## A table of defect formation energy, density of states near the Fermi level and maximum shift of a host atom for oxygen interstitials

The following table gives 8 oxygen interstitials together with their defect formation energy, density of states near the Fermi level and maximum shift of a host atom, as obtained from r2SCAN calculations run in VASP.

```
crystal  crystal structure                            defect  defect formation energy (eV)  DOS within 0.4 eV of the Fermi level (states/eV per atom)  max. shift of a host atom (Å)
Ti                     hcp  O interstitial, cell of 37 atoms                        -6.154                                                       1.08                           0.04
Al4CuIr               I422  O interstitial, cell of 25 atoms                        -4.394                                                       0.33                           0.15
Ti3AlC               Pm-3m  O interstitial, cell of 41 atoms                        -4.379                                                       0.60                           0.22
CsCu4S3             P4/mmm  O interstitial, cell of 33 atoms                        -0.906                                                       0.48                           0.24
Zr2CO               P4/mmm  O interstitial, cell of 33 atoms                        -2.054                                                       0.30                           0.47
HfTi3N4              Pm-3m  O interstitial, cell of 33 atoms                         0.924                                                       0.40                           0.53
RuTe2                 Pa-3  O interstitial, cell of 25 atoms                         0.660                                                       0.08                           0.58
ZrTiH4                C2/m  O interstitial, cell of 25 atoms                        -3.071                                                       0.35                           2.27
```

As a rule, though not without exceptions, the crystals whose maximum shift of a host atom is larger also have a higher defect formation energy. Not every pair follows this pattern. Compare the O interstitial in ZrTiH4 and the O interstitial in CsCu4S3: the O interstitial in ZrTiH4 has the larger maximum shift of a host atom, 2.27 Å to 0.24 Å, and still its defect formation energy, -3.071 eV, is lower than the -0.906 eV of the O interstitial in CsCu4S3. Of all the crystals in the table, the O interstitial in HfTi3N4 has the highest defect formation energy, at 0.924 eV, and the O interstitial in Ti the lowest defect formation energy, at -6.154 eV. The defects are taken as neutral. Their energies are given for atoms exchanged with the pure elements.